Computed mean nearest-neighbour distance and band gap of crystals that contain oxygen

Collected below are the mean nearest-neighbour distance and band gap of 13 crystals that contain oxygen, obtained from PBEsol calculations carried out with VASP. The column for mean atomic mass stands apart from the others, being derived from the formula rather than calculated.

| crystal | mean nearest-neighbour distance (Å) | band gap (eV) | mean atomic mass (u) |
|---|---|---|---|
| CaHfO2F2 (R3m) | 2.1389 | 4.61 | 48 |
| BiPO4 (I4_1/amd) | 1.6973 | 4.47 | 51 |
| NaHO (Cmcm) | 1.4185 | 2.98 | 13 |
| Hf2SnO6 (I4/mmm) | 2.1816 | 1.51 | 64 |
| Zr2TiO6 (I4/mmm) | 2.1455 | 1.46 | 36 |
| NaMnO2 (P-1) | 2.0127 | 1.30 | 27 |
| WGeO5 (Pmm2) | 1.8341 | 0.20 | 48 |
| Si2BiSbO8 (I-4m2) | 1.7488 | 0.00 | 43 |
| BaCrO3 (cubic perovskite) | 2.1029 | 0.00 | 47 |
| ZnSnO3 (R3m) | 2.0366 | 0.00 | 46 |
| LiHf2AlO6 (P4/mmm) | 2.1426 | 0.00 | 49 |
| InAg5SbO6 (P312) | 2.1239 | 0.00 | 67 |
| Ti3NbO8 (P-4m2) | 1.9224 | 0.00 | 30 |

In this set, knowing the band gap of a crystal says little about its mean nearest-neighbour distance.

Measured band gaps are usually larger than those obtained with PBEsol.